### Calculated volume per atom and density of crystals that contain niobium

For 9 crystals that contain niobium, the table gives volume per atom and density as calculated with PBEsol in Quantum ESPRESSO. Mean atomic masses are taken from the formulas, not from the calculations.

```json
[
  {"crystal": "Ta3Nb3Sn2 (Pmm2)", "volume per atom (Å³)": 18.2, "mean atomic mass (u)": 132.4, "density (g/cm³)": 12.1},
  {"crystal": "NbWMo5 (Fmm2)", "volume per atom (Å³)": 15.6, "mean atomic mass (u)": 108.1, "density (g/cm³)": 11.5},
  {"crystal": "HfNbN2 (R-3m)", "volume per atom (Å³)": 10.9, "mean atomic mass (u)": 74.9, "density (g/cm³)": 11.4},
  {"crystal": "Nb3P (I-42m)", "volume per atom (Å³)": 16.1, "mean atomic mass (u)": 77.4, "density (g/cm³)": 8.0},
  {"crystal": "NbB (Cmcm)", "volume per atom (Å³)": 11.2, "mean atomic mass (u)": 51.9, "density (g/cm³)": 7.7},
  {"crystal": "ScNbSn4 (I422)", "volume per atom (Å³)": 23.0, "mean atomic mass (u)": 102.1, "density (g/cm³)": 7.4},
  {"crystal": "Li2TaNbO6 (P4/m)", "volume per atom (Å³)": 11.3, "mean atomic mass (u)": 38.4, "density (g/cm³)": 5.7},
  {"crystal": "Nb2O2F3 (C2/c)", "volume per atom (Å³)": 12.8, "mean atomic mass (u)": 39.3, "density (g/cm³)": 5.1},
  {"crystal": "KCaZrNbO6 (F-43m)", "volume per atom (Å³)": 13.2, "mean atomic mass (u)": 35.9, "density (g/cm³)": 4.5}
]
```

A higher density tends to go with a higher mean atomic mass. Compare HfNbN2 with ScNbSn4: density 11.4 g/cm³ against 7.4 g/cm³, mean atomic mass 74.9 u against 102.1 u. The density of HfNbN2 is higher, and still its mean atomic mass is lower.

The lower density of ScNbSn4 compared with HfNbN2 comes from its volume per atom, 23.0 Å³ against 10.9 Å³. This more than offsets its heavier atoms. The highest density in the table belongs to Ta3Nb3Sn2, 12.1 g/cm³, the lowest to KCaZrNbO6, 4.5 g/cm³.